We calculated the band gap and net spin moment per atom of 10 crystals that contain fluorine with PBEsol, running FLEUR, and the values are set out in the table below.

```json
[
  {"crystal": "NiF2", "structure": "rutile", "band gap (eV)": 1.11, "net moment per atom (μB)": 0.00},
  {"crystal": "KNiF3", "structure": "cubic perovskite", "band gap (eV)": 1.32, "net moment per atom (μB)": 0.00},
  {"crystal": "TiOF", "structure": "R-3m", "band gap (eV)": 0.00, "net moment per atom (μB)": 0.33},
  {"crystal": "MgNiF4", "structure": "Cmmm", "band gap (eV)": 1.28, "net moment per atom (μB)": 0.33},
  {"crystal": "Co2NF", "structure": "R3m", "band gap (eV)": 0.00, "net moment per atom (μB)": 0.48},
  {"crystal": "TiF2", "structure": "fluorite", "band gap (eV)": 0.20, "net moment per atom (μB)": 0.67},
  {"crystal": "KNaMnF4", "structure": "I4mm", "band gap (eV)": 0.83, "net moment per atom (μB)": 0.71},
  {"crystal": "RbKMnF4", "structure": "I4mm", "band gap (eV)": 1.34, "net moment per atom (μB)": 0.71},
  {"crystal": "MgMnF4", "structure": "Cmmm", "band gap (eV)": 2.16, "net moment per atom (μB)": 0.83},
  {"crystal": "EuF2", "structure": "fluorite", "band gap (eV)": 0.00, "net moment per atom (μB)": 2.33}
]
```

Crystals that contain manganese, of which there were 3, had a mean band gap of 1.44 eV, compared with 0.56 eV for all others. Between the net spin moment per atom and the band gap, no clear relation could be made out for these crystals.

It is common for PBEsol to give band gaps that are smaller than those measured.